Computed band gaps in crystals of four elements

Here we consider 9 crystals of four elements and report their band gaps, which were calculated at the LDA level with GPAW. The geometries were taken from an earlier relaxation with PBEsol. The mean atomic mass is not a result of the calculations but follows directly from the chemical formula.

```
crystal     structure  band gap (eV)  mean atomic mass (u)
Ba2NbAlO6      P4/mmm            0.3                 49.05
Sr2ZrTiO6      P4/mcc            2.6                 41.03
MgAg2GeTe4       Ama2            0.0                102.88
Mg2AlGa3O8       R-3m            3.5                 29.48
ZrNi2PtSi4         Pm            0.0                 64.50
KLiNb2O6          R32            1.9                 32.78
Sr2TaAlO6        I4/m            3.6                 47.92
CoNi2Cu2Rh       Pmm2            0.0                 67.72
Pd3PtSiGe3         Pm            0.0                 95.04
```

The mean atomic mass and the band gap broadly move in opposite directions: where the mean atomic mass is higher, the band gap is usually smaller. Not every pair follows this pattern. Although Sr2TaAlO6 has a higher mean atomic mass than KLiNb2O6, 47.92 u versus 32.78 u, its band gap of 3.6 eV is larger than that of KLiNb2O6, which is 1.9 eV. Averaged over the 5 crystals that contain oxygen, the band gap is 2.4 eV, while the remaining crystals average 0.0 eV. One should expect band gaps obtained with LDA to be smaller, in most cases, than measured band gaps.